**Table of product of resistivity and mean free path, density, formation energy and Drude plasma energy, crystals of space group Immm**

Calculated values (PBEsol, GPAW) of the product of resistivity and mean free path, density, formation energy and Drude plasma energy are tabulated for 7 crystals of space group Immm.

| crystal | resistivity × mean free path (×10⁻¹⁶ Ω m²) | density (g/cm³) | formation energy (eV/atom) | Drude plasma energy (eV) |
|---|---|---|---|---|
| Rh2Ir | 4.349 | 16.026 | −0.0129 | 8.42 |
| Ta2NbC3 | 7.882 | 12.386 | −0.6689 | 7.44 |
| Hf2VC3 | 12.857 | 10.989 | −0.7081 | 4.37 |
| HfV2C3 | 10.290 | 8.757 | −0.5348 | 4.69 |
| LuTiB4 | 12.239 | 7.663 | −0.8702 | 5.13 |
| ZrNbB4 | 9.626 | 6.604 | −0.9468 | 6.64 |
| NbVB4 | 7.065 | 6.116 | −0.7589 | 6.20 |

The density and the formation energy tend to increase together. Ta2NbC3 and HfV2C3 run against this. Ta2NbC3 has the higher density (12.386 g/cm³ against 8.757 g/cm³), but its formation energy, −0.6689 eV/atom, is lower than the −0.5348 eV/atom of HfV2C3.

A mean density of 6.794 g/cm³ is found for the 3 crystals that contain boron, against 12.040 g/cm³ for the rest. Of all entries, the density is highest for Rh2Ir, at 16.026 g/cm³, and lowest for NbVB4, at 6.116 g/cm³.